Point defects in crystals that contain silicon: maximum gap near the Fermi level, change in volume per atom and maximum atomic spin moment

For 7 point defects in crystals that contain silicon, the maximum gap near the Fermi level, change in volume per atom and maximum atomic spin moment were obtained from r2SCAN calculations carried out with VASP, and the results are collected in the following table.

| crystal | crystal structure | defect | max. gap near the Fermi level (eV) | change in volume (%) | max. spin moment of an atom (μB) |
|---|---|---|---|---|---|
| KAlSiO4 | P31c | 25% Ba | 4.309 | -0.2 | 0.06 |
| SiC | zinc blende | Mg-doped, cell of 54 atoms | 0.966 | 1.3 | 0.20 |
| Al2SiO5 | Pnnm | Zn-doped, cell of 32 atoms | 4.888 | 1.7 | 0.24 |
| MgSiN2 | Pna2_1 | 12.5% Sb | 2.254 | 4.1 | 0.19 |
| Si5GeN8 | Pm | In-doped, cell of 28 atoms | 3.956 | 4.9 | 0.23 |
| Si3Ge3N8 | R3 | Bi-doped, cell of 28 atoms | 1.231 | 4.9 | 0.23 |
| SiO2 | I-42d | 25% Li | 4.079 | 27.4 | 0.62 |

As a rule, those crystals whose change in volume per atom is larger also have a maximum atomic spin moment that is larger. An exception is In-doped Si5GeN8 compared with Zn-doped Al2SiO5. Its change in volume per atom is larger: 4.9 % versus 1.7 %. Its maximum atomic spin moment is smaller: 0.23 μB versus 0.24 μB. At the upper end of the range of maximum atomic spin moments stands SiO2 with 25% Li with 0.62 μB, and at the lower end KAlSiO4 with 25% Ba with 0.06 μB.